Below are calculated values of mean nearest-neighbour distance, maximum zone-centre phonon frequency without LO shift, minimum optical phonon frequency and c-axis product of resistivity and mean free path for 6 crystals that contain phosphorus. All calculations used PBEsol in Quantum ESPRESSO.

| crystal | structure | mean nearest-neighbour distance (Å) | max. phonon at Γ, no LO shift (cm⁻¹) | min. optical phonon at Γ (cm⁻¹) | c-axis product of resistivity and mean free path (×10⁻¹⁶ Ω m²) |
|---|---|---|---|---|---|
| TaP | WC type | 2.5173 | 368.38 | 348.3 | 39.993 |
| BaRh2P2 | I4/mmm | 2.5368 | 383.07 | 83.9 | 16.089 |
| SrRh2P2 | I4/mmm | 2.5148 | 379.17 | 98.7 | 15.024 |
| CaNi2P2 | I4/mmm | 2.3976 | 382.19 | 140.3 | 9.824 |
| MoP | WC type | 2.4368 | 412.68 | 411.3 | 8.990 |
| CrP2 | P6/mmm | 2.4401 | 265.10 | -186.8 | 5.178 |

Of all entries, TaP has the largest c-axis product of resistivity and mean free path (39.993 ×10⁻¹⁶ Ω m²). The smallest belongs to CrP2 (5.178 ×10⁻¹⁶ Ω m²). Most crystals with a larger mean nearest-neighbour distance also show a larger c-axis product of resistivity and mean free path. Compare CrP2 and CaNi2P2. The mean nearest-neighbour distance is 2.4401 Å for CrP2 and 2.3976 Å for CaNi2P2, and the c-axis product of resistivity and mean free path is 5.178 ×10⁻¹⁶ Ω m² for CrP2 and 9.824 ×10⁻¹⁶ Ω m² for CaNi2P2. The crystal with the larger mean nearest-neighbour distance thus has the smaller c-axis product of resistivity and mean free path, against the tendency. With a mean nearest-neighbour distance of 2.5173 Å for TaP and 2.5148 Å for SrRh2P2, the two are almost equal in mean nearest-neighbour distance. Their c-axis product of resistivity and mean free path, at 39.993 ×10⁻¹⁶ Ω m² and 15.024 ×10⁻¹⁶ Ω m², is not.

Phonon frequencies listed as negative are imaginary. A structure with any such frequency is not stable in this form.